### Crystals that contain vanadium: density of states near the Fermi level, density and formation energy

We ran PBE calculations in Quantum ESPRESSO 7.5 for 12 crystals that contain vanadium. The table shows the resulting density of states near the Fermi level, density and formation energy.

| crystal | DOS within 0.2 eV of the Fermi level (states/eV per atom) | density (g/cm³) | formation energy (eV/atom) |
|---|---|---|---|
| NbV (CsCl type) | 1.874 | 7.520 | 0.05 |
| TaV (Cmmm) | 1.717 | 12.003 | 0.08 |
| TaV2 (cubic Laves) | 1.343 | 10.364 | −0.11 |
| V6FeNi (Pm-3) | 0.873 | 6.920 | −0.18 |
| V2Se5 (I4/mmm) | 0.775 | 3.396 | −0.20 |
| Ti2VSi5Ge (I4mm) | 0.677 | 4.686 | −0.33 |
| VWAsC (R3m) | 0.609 | 10.352 | −0.22 |
| TiVGe4 (F222) | 0.455 | 6.966 | −0.28 |
| Ta2V3CN4 (P3m1) | 0.374 | 9.938 | −0.93 |
| Ta2NbVN4 (P3m1) | 0.362 | 9.299 | −0.79 |
| HfV2O6 (C222) | 0.243 | 3.353 | −2.63 |
| TiVWN3 (Amm2) | 0.160 | 9.398 | −1.03 |

A higher formation energy mostly goes with a higher density of states near the Fermi level here. The tendency does not hold for TaV compared with NbV. TaV has the higher formation energy, 0.08 eV/atom against 0.05 eV/atom. Its density of states near the Fermi level of 1.717 states/eV per atom is still lower than the 1.874 states/eV per atom of NbV.